Calculated lattice parameter a and minimum direct gap of crystals with the spinel structure

The table below holds the lattice parameter a and minimum direct gap for 7 crystals with the spinel structure. All values are computed with PBEsol in VASP.

```
crystal   a (Å)  minimum direct gap (eV)
In2HgS4   10.88                    0.699
In2CdSe4  11.38                    0.274
La2CdS4   11.61                    1.012
Li2WO4     8.44                    4.669
Sc2CdS4   10.68                    0.791
Y2CdS4    11.14                    0.976
MnRh2O4    8.54                    0.666
```

The minimum direct gap is largest for Li2WO4, at 4.669 eV, and smallest for In2CdSe4, at 0.274 eV. Across this table, the minimum direct gap shows no clear dependence on the lattice parameter a.

Along Sc2CdS4 0.791 eV, Y2CdS4 0.976 eV, La2CdS4 1.012 eV, only one element changes, down a group, and each step raises the minimum direct gap. Although Li2WO4 (8.44 Å) and MnRh2O4 (8.54 Å) are close in lattice parameter a, their minimum direct gap differs clearly, with 4.669 eV for Li2WO4 against 0.666 eV for MnRh2O4.